The ionisation energy, minimum direct gap and electron affinity of films with (110) faces

The table below listed the ionisation energy, minimum direct gap and electron affinity of 9 films with (110) faces, all calculated with HSE06@PBE in GPAW 26.7.0. We took the crystal structures as previously relaxed with PBEsol.

```
crystal	crystal structure	film	ionisation energy (eV)	minimum direct gap (eV)	electron affinity (eV)
RbCl(110)	CsCl type	13.7 Å	6.5	5.6	0.9
ZnS(110)	zinc blende	17.1 Å	6.9	3.5	3.3
HgS(110)	–	12 Å, S at the surface	6.1	1.1	4.9
PbS(110)	rock salt	12.5 Å	4.9	1.6	3.3
NaSi2N3(110)	Cmc2_1	4.8 Å	5.1	4.2	1.2
MgSiAs2(110)	I-42d	10.5 Å	5.6	1.6	4.0
BeO(110)	P4_2/mnm	4.9 Å	8.6	6.8	1.8
ZnCdTeSe(110)	–	9 Å, Se at the surface	5.9	2.0	3.9
MgS(110)	rock salt	7.3 Å	5.9	2.8	3.1
```

When the crystals were compared by electron affinity and by minimum direct gap, a larger electron affinity was mostly matched by a smaller minimum direct gap. One exception was ZnCdTeSe(110). Its electron affinity of 3.9 eV was larger than the 3.3 eV of PbS(110), but its minimum direct gap of 2.0 eV was larger than the 1.6 eV of PbS(110).